Outward shift of the neighbours and defect formation energy of point defects in crystals that contain copper

Below are outward shift of the neighbours and defect formation energy of 9 point defects in crystals that contain copper, calculated with PET-MAD-S 1.6 using UPET.

```
crystal      crystal structure                                                                                 defect  mean outward shift of neighbours (Å)  defect formation energy (eV)
In2CuAgS4                P-4m2                                                           In vacancy, cell of 31 atoms                                 −0.18                           3.7
Ca3Zn2Cu2P4              P-3m1                             Zn-on-Ca antisite (next to 6 Cu and 6 P), cell of 33 atoms                                 −0.05                           3.5
Al5Cu4Ag                  C2/m                                            Cu vacancy (11-fold site), cell of 29 atoms                                 −0.05                           1.1
YCu5                    P6/mmm                                             Cu vacancy (8-fold site), cell of 35 atoms                                 −0.03                           1.3
Al5CuMo2                P4/mmm                                    Cu-on-Mo antisite (next to 12 Al), cell of 32 atoms                                 −0.02                           1.4
Hf10CuSn7                P-31m                                     Sn-on-Hf antisite (14-fold site), cell of 36 atoms                                  0.01                           1.6
Cu3TeS3Cl                   Cm  Cu vacancy (site 1 of 2), +0.5% biaxial strain in the (11-20) plane, cell of 31 atoms                                  0.03                           0.5
CuAu6                     R-3m                                                    Au-on-Cu antisite, cell of 28 atoms                                  0.05                           0.1
ZnCuS2                    P3m1            Zn-on-Cu antisite, +2% biaxial strain in the (0001) plane, cell of 36 atoms                                  0.06                          −1.4
```

At 0.06 Å, the outward shift of the neighbours of the Zn-on-Cu antisite in ZnCuS2 is the largest here. The outward shift of the neighbours of the In vacancy in In2CuAgS4, −0.18 Å, is the smallest. The outward shift of the neighbours and the defect formation energy tend to move in opposite directions: larger outward shift of the neighbours, lower defect formation energy. One exception is the Sn-on-Hf antisite in Hf10CuSn7. Its outward shift of the neighbours is larger than that of the Cu vacancy in Al5Cu4Ag (0.01 Å vs −0.05 Å), but its defect formation energy is higher (1.6 eV vs 1.1 eV). Energies refer to neutral defects, and the pure elements serve as the reservoir for exchanged atoms.